### Crystals that contain oxygen and their elastic constant C12, longitudinal speed of sound, transverse speed of sound and band gap

I ran PBE calculations in CP2K 2026.2 for 9 crystals that contain oxygen. The table gives their elastic constant C12, longitudinal speed of sound, transverse speed of sound and band gap.

| crystal | structure | C12 (GPa) | longitudinal speed of sound (km/s) | transverse speed of sound (km/s) | band gap (eV) |
|---|---|---|---|---|---|
| GaPO4 | I-4 | −4 | 4.32 | 2.615 | 4.5 |
| WPbO4 | I4_1/amd | 24 | 3.44 | 1.548 | 3.8 |
| GeSnO4 | I-4m2 | 64 | 6.16 | 3.181 | 0.6 |
| LuTaO4 | I4_1/amd | 72 | 4.74 | 2.098 | 4.3 |
| CdO | zinc blende | 86 | 4.31 | 1.698 | 0.0 |
| SrAs2O6 | P-31m | 92 | 6.19 | 3.473 | 2.9 |
| TiSiO4 | F-43m | 100 | 8.81 | 3.693 | 3.9 |
| MgSnO3 | R-3 | 104 | 6.59 | 3.728 | 2.3 |
| TiZn2GeO6 | R3 | 147 | 7.13 | 3.846 | 2.5 |

The transverse speed of sound of TiZn2GeO6 is the highest here, 3.846 km/s. The transverse speed of sound of WPbO4 is the lowest, 1.548 km/s. Crystals with a higher transverse speed of sound mostly have a higher longitudinal speed of sound as well. It is a tendency, not a strict rule. Compare GaPO4 with LuTaO4. GaPO4 has the higher transverse speed of sound of the two, 2.615 km/s against 2.098 km/s. Its longitudinal speed of sound is still lower, 4.32 km/s against 4.74 km/s. With 3.693 km/s and 3.728 km/s, TiSiO4 and MgSnO3 are close in transverse speed of sound. In longitudinal speed of sound they are not, at 8.81 km/s against 6.59 km/s.